Calculations with r2SCAN in the unnamed code give the densities of the 10 crystals of space group P4/mmm that contain niobium collected in the table. The column for mean atomic mass is included for comparison. It is fixed by the formula rather than obtained from the calculations.

| crystal | density (g/cm³) | mean atomic mass (u) |
|---|---|---|
| Li2TiNb | 4.17 | 38.7 |
| CsLiNb2O6 | 5.36 | 42.2 |
| TiNb2Al | 6.35 | 65.2 |
| Ba2NbFeO6 | 6.41 | 51.9 |
| Zr3NbN4 | 7.47 | 52.8 |
| TiNb3 | 7.63 | 81.6 |
| Nb4CN3 | 8.13 | 53.2 |
| Nb3In | 8.66 | 98.4 |
| NbCo6Mo | 9.52 | 67.8 |
| Ta3Nb | 14.62 | 158.9 |

- Looking down the column for density, we find the highest value for Ta3Nb (14.62 g/cm³) and the lowest for Li2TiNb (4.17 g/cm³).
- On the whole, the mean atomic mass is higher where the density is higher, though the tendency is not without exceptions.
- The tendency has exceptions. One is Zr3NbN4, which has a higher density than TiNb2Al (7.47 g/cm³ against 6.35 g/cm³) but a mean atomic mass of 52.8 u, lower than the 65.2 u of TiNb2Al.
- Why is TiNb2Al less dense than Zr3NbN4 when its atoms are heavier? Its atoms take up more room, 17.04 Å³ per atom compared with 11.74 Å³, and since density is mean atomic mass over volume per atom, that accounts for the difference.
- Averaged over the 3 crystals that contain titanium, the density is 6.05 g/cm³. Over the remaining crystals it is 8.60 g/cm³.